The calculations used PBEsol as implemented in Quantum ESPRESSO. They were carried out for 13 crystals of four elements. The table gives the resulting formation energies. Unlike the other columns, the mean atomic mass is fixed by the formula.

```
crystal       structure  mean atomic mass (u)  formation energy (eV/atom)
Sr2ZnPdO4        P4/mmm                    51                       −1.68
YSc6Ga3N10           Pm                    35                       −1.43
PbSbAsO6           P312                    56                       −1.36
Ti4In2CN          P-3m1                    56                       −1.01
HfTiNbC3           I4mm                    59                       −0.85
MgCu2SiSe4       Pmn2_1                    62                       −0.51
MgZnCdTe3        P6_3mc                    97                       −0.50
Ni3Pt3Si2Ge       I-4m2                    99                       −0.49
W2MoSi5Ge            Cm                    75                       −0.42
CdPbTeSe            R3m                   132                       −0.39
Al3Ga2Sb3As2        R3m                    74                       −0.19
ZnHg2PbTe4           P1                   148                       −0.17
AlBSbAs            P3m1                    59                        0.36
```

AlBSbAs has the highest formation energy of the table, 0.36 eV/atom. Sr2ZnPdO4 has the lowest, −1.68 eV/atom. In most pairs of crystals, the one with the higher formation energy also has the higher mean atomic mass. AlBSbAs does not fit this pattern when set beside Ni3Pt3Si2Ge. Its formation energy is higher, 0.36 eV/atom against −0.49 eV/atom. Its mean atomic mass is lower, 59 u against 99 u.